For 11 crystals of space group R-3m we calculated the density, mean nearest-neighbour distance and minimum direct gap with MS2 in VASP 6.6.1, and the results are in the table below. The mean atomic mass column is taken from the formula rather than from the calculations.

| crystal | density (g/cm³) | mean nearest-neighbour distance (Å) | minimum direct gap (eV) | mean atomic mass (u) |
|---|---|---|---|---|
| SnPbTe2 | 7.5 | 3.1629 | 0.24 | 145.3 |
| CsBiS2 | 5.5 | 3.0133 | 1.90 | 101.5 |
| CuBiBr4 | 5.8 | 2.5362 | 0.81 | 98.7 |
| Cs2O | 4.5 | 2.8478 | 1.63 | 93.9 |
| CsYS2 | 4.1 | 2.9497 | 3.07 | 71.5 |
| CuBiCl4 | 4.8 | 2.4201 | 0.97 | 69.1 |
| CuBiF4 | 6.9 | 2.2963 | 0.85 | 58.1 |
| SiGe | 3.9 | 2.3939 | 0.94 | 50.4 |
| CaCN2 | 2.3 | 1.5380 | 4.55 | 20.0 |
| B6As | 3.6 | 1.7784 | 3.23 | 20.0 |
| LiAlO2 | 3.5 | 1.9519 | 7.26 | 16.5 |

Of all crystals in the table, SnPbTe2 has the highest density (7.5 g/cm³) and CaCN2 the lowest density (2.3 g/cm³). There is a rough trend that the density is lower where the minimum direct gap is larger.

CsBiS2 and SiGe do not follow this. The minimum direct gap of CsBiS2 is larger (1.90 eV versus 0.94 eV), but its density of 5.5 g/cm³ is higher than the 3.9 g/cm³ of SiGe. Averaged over the 4 crystals that contain bismuth, the density is 5.8 g/cm³. For the rest it is 4.2 g/cm³.